For 9 crystals that contain mercury, the bulk modulus, mean nearest-neighbour distance and shear modulus were calculated with SevenNet-l3i5 in SevenNet. The values are given below.

| crystal | structure | bulk modulus (GPa) | mean nearest-neighbour distance (Å) | shear modulus (GPa) |
|---|---|---|---|---|
| Li12AgHg3 | Pm-3m | 21.2 | 2.811 | 7 |
| Cu2HgSnTe4 | Ama2 | 41.3 | 2.665 | 14 |
| Hg6Se5S | R3 | 43.0 | 2.665 | 12 |
| Mg2Hg3Se5 | Imm2 | 41.7 | 2.645 | 14 |
| Hg2SeS | P6_3mc | 45.5 | 2.630 | 13 |
| BeHg2Te2Se | I-4m2 | 44.5 | 2.613 | 15 |
| Zn7HgSeS7 | Pm | 63.5 | 2.381 | 25 |
| HgGeSnO | R3m | 43.1 | 2.279 | 11 |
| ZnHgO2 | P3m1 | 96.4 | 2.063 | 22 |

Of all entries, the mean nearest-neighbour distance is largest for Li12AgHg3, at 2.811 Å, and smallest for ZnHgO2, at 2.063 Å. A higher bulk modulus tends to go with a smaller mean nearest-neighbour distance, though not in every case. Hg2SeS and HgGeSnO run against this. Hg2SeS has the higher bulk modulus (45.5 GPa against 43.1 GPa), but its mean nearest-neighbour distance, 2.630 Å, is larger than the 2.279 Å of HgGeSnO.